**Point defects in crystals that contain nickel compared by change in volume per atom and maximum atomic spin moment**

For 13 point defects in crystals that contain nickel we have calculated the change in volume per atom and maximum atomic spin moment with PBE, using VASP 6.6.1, and the results are collected in the following table.

\begin{tabular}{lrrrr}
\hline
crystal & crystal structure & defect & change in volume (\%) & max. spin moment of an atom (μB) \\
\hline
Fe3Ni4Pd2Pt3 & Pmm2 & 12.5\% Mn & 0.86 & 3.5 \\
Fe3CoNi8 & Pmmm & 12.5\% Au & 5.73 & 2.9 \\
NiWO4 & P2/c & Cr-doped, cell of 24 atoms & -0.08 & 2.7 \\
Fe3Ni2 & P4/mmm & 25\% Pt & 5.83 & 2.7 \\
FeNi & P4mm & 25\% Al & 1.80 & 2.7 \\
FeNi4Ru3 & R-3m & 6.25\% Co & 0.07 & 2.6 \\
Ni3Ag3Sn2 & P-4m2 & 8.33\% Fe & 0.35 & 2.4 \\
AlNi & R-3m & Fe-doped, +1.6\% biaxial strain in the (0001) plane, cell of 32 atoms & 0.17 & 1.9 \\
CdNiS2 & P3m1 & 11.1\% Ga & -1.40 & 0.9 \\
Ni & I4/mmm & 6.25\% Zn, +1.5\% biaxial strain in the (001) plane & 0.92 & 0.6 \\
ZrNi5 & F-43m & 5\% Pd & 1.93 & 0.3 \\
GaNi3 & Cu3Au type & Bi-doped, cell of 32 atoms & 2.80 & 0.3 \\
CoNiSi2 & Pmm2 & 25\% Zn & 2.99 & 0.0 \\
\hline
\end{tabular}

The change in volume per atom is largest for Fe3Ni2 with 25% Pt, where it reaches 5.83 %, and smallest for CdNiS2 with 11.1% Ga, where it comes to −1.40 %. Within this set of crystals, the maximum atomic spin moment and the change in volume per atom vary without any clear connection between them. Among the crystals, 5 contain iron. Their change in volume per atom averages 2.86 %, and that of the others averages 0.96 %.